The table lists the volume per atom and lattice parameter c of 13 crystals with the rutile structure, calculated with PET-OMat-S+D3(BJ) in UPET.

| crystal | volume per atom (Å³) | c (Å) |
|---|---|---|
| Te2C | 34.420 | 5.8894 |
| Cs2S | 53.630 | 5.5053 |
| Na2S | 26.587 | 4.3517 |
| SnSe2 | 27.683 | 4.0374 |
| Li2S | 17.000 | 3.8479 |
| SeI2 | 40.903 | 3.8423 |
| SI2 | 37.464 | 3.7028 |
| SiSe2 | 20.952 | 3.5894 |
| SnO2 | 12.420 | 3.2298 |
| HfO2 | 12.533 | 3.2136 |
| ZnF2 | 12.003 | 3.1769 |
| TiO2 | 10.506 | 2.9575 |
| GeO2 | 9.591 | 2.8968 |

- The volume per atom peaks at 53.630 Å³ for Cs2S and bottoms out at 9.591 Å³ for GeO2.
- In most pairs of crystals, the one with the larger lattice parameter c also has the larger volume per atom.
- Na2S breaks the pattern relative to SeI2. Its lattice parameter c is larger (4.3517 Å against 3.8423 Å), and still its volume per atom is smaller (26.587 Å³ against 40.903 Å³).
- The 4 crystals that contain oxygen have a mean volume per atom of 11.262 Å³, the others one of 30.071 Å³.